The workflow computed density and band gap for 9 crystals with the antifluorite structure. It used WC as the method and SIESTA 5.4.2 as the program. The results are collected in the following table.

| crystal | density (g/cm³) | band gap (eV) |
|---|---|---|
| Zn2Au | 9.96 | 0.000 |
| Li2Te | 3.40 | 2.829 |
| Mg2Sn | 3.59 | 0.000 |
| Ga2Pt | 10.49 | 0.000 |
| Li2O | 1.98 | 4.908 |
| K2Te | 2.55 | 2.315 |
| K2O | 2.46 | 1.958 |
| Ca2Pb | 4.48 | 1.035 |
| Na2Se | 2.64 | 2.059 |

As a rule, the band gap is smaller in crystals whose density is higher. Compare Li2Te with K2O. The density is 3.40 g/cm³ for Li2Te and 2.46 g/cm³ for K2O, so it is higher for Li2Te. The band gap is 2.829 eV for Li2Te and 1.958 eV for K2O, which is larger for Li2Te.

With WC, calculated band gaps usually come out smaller than measured values.